## Calculated lattice parameter c and volume per atom for crystals of space group P-3c1 that contain oxygen

We run PBE+U calculations in VASP on 12 crystals of space group P-3c1 that contain oxygen and collect their lattice parameter c and volume per atom in the table below.

| crystal | c (Å) | volume per atom (Å³) |
|---|---|---|
| Mg2Ta2Mn2O9 | 14.478 | 11.6 |
| Nb2Fe2Ni2O9 | 14.321 | 11.4 |
| Nb2Mn2Ni2O9 | 14.194 | 11.5 |
| MgNi2Ge2O8 | 14.520 | 13.1 |
| Mg2Nb2Co2O9 | 14.166 | 11.2 |
| Ta2V2Zn2O9 | 14.486 | 11.7 |
| SrV2Ge2O8 | 16.121 | 16.4 |
| Nb2Zn2Ni2O9 | 14.256 | 11.3 |
| Ta2Ni4O9 | 14.200 | 10.9 |
| Mn4Re2O9 | 13.883 | 11.7 |
| MgCr2Si2O8 | 15.018 | 12.6 |
| Cr2CdSi2O8 | 15.596 | 13.8 |

If we compare any two crystals, the one with the larger volume per atom most often has the larger lattice parameter c as well. Mn4Re2O9 breaks this: its volume per atom is 11.7 Å³ against 11.3 Å³ for Nb2Zn2Ni2O9, so it has the larger volume per atom, yet its lattice parameter c of 13.883 Å is smaller than the 14.256 Å of Nb2Zn2Ni2O9. If we scan the volume per atom column, SrV2Ge2O8 comes out on top and Ta2Ni4O9 ends up at the bottom. If we split the table, the 4 crystals that contain niobium average 11.3 Å³ in volume per atom, while the rest average 12.7 Å³.